# Crystals that contain iron and their degree of spin polarisation near the Fermi level and density of states near the Fermi level

The table holds calculated degree of spin polarisation near the Fermi level and density of states near the Fermi level. It covers 11 crystals that contain iron. The calculations used PBEsol in FLEUR. Structures: relaxed first with r2SCAN, a separate method.

```
crystal	structure	degree of spin polarisation (%)	DOS within 0.2 eV of the Fermi level (states/eV per atom)
Fe7Ru	Fm-3m	31.4	1.534
Fe7Co	Fm-3m	63.7	1.264
ThFe2	I4/mmm	56.0	1.247
MnFe2NiPt2	P4/mmm	55.6	0.914
GaFe5	Cmmm	20.5	0.815
Fe3CoB4	Pm	68.7	0.681
MnFe2CoPt2	P4/mmm	44.9	0.609
LaFeO3	cubic perovskite	53.8	0.474
Sr2ZrFeO6	Fm-3m	100.0	0.367
TaFePb2O6	P4/mmm	48.3	0.292
BaFeO3	cubic perovskite	16.1	0.231
```

The density of states near the Fermi level is highest for Fe7Ru, 1.534 states/eV per atom, and lowest for BaFeO3, 0.231 states/eV per atom. The degree of spin polarisation near the Fermi level does not predict the density of states near the Fermi level here. No clear tendency is visible. Crystals that contain oxygen: 4 entries, mean density of states near the Fermi level 0.341 states/eV per atom. All others: mean density of states near the Fermi level 1.009 states/eV per atom.

A calculated result says nothing about synthesis. Some of these crystals are known only on paper.